Here I report calculated formation energy, band gap and effective hole mass for 9 crystals that contain selenium. All values come from PBEsol calculations carried out in Quantum ESPRESSO.

```
crystal      structure  formation energy (eV/atom)  band gap (eV)  hole mass (mₑ)
Be5SeS4          I-4m2                     −1.0439          2.643           0.457
Sr5Se4O         I4/mmm                     −2.0934          1.747           0.451
LaCuSeO         P4/nmm                     −2.0500          1.442           0.534
Zn5TeSeS3       C222_1                     −0.6733          1.312           0.367
Be2Cd2TeSe3       P3m1                     −0.4960          1.085           0.306
ZnCd4Se3S2        Imm2                     −0.6051          0.682           0.208
Al3GaSe6            R3                     −0.7038          0.609           0.472
Zn2Cd2SeS3         R3m                     −0.6544          0.428           0.296
Cd5TeSe2S2       I-4m2                     −0.5277          0.388           0.157
```

As a rule, though not without exceptions, the crystals with a higher formation energy are those whose effective hole mass is smaller. An exception: Be2Cd2TeSe3 has a higher formation energy than ZnCd4Se3S2 (−0.4960 eV/atom against −0.6051 eV/atom), yet its effective hole mass of 0.306 mₑ is larger than the 0.208 mₑ of ZnCd4Se3S2.

As is usual for PBEsol, the band gaps reported here are likely smaller than the measured values.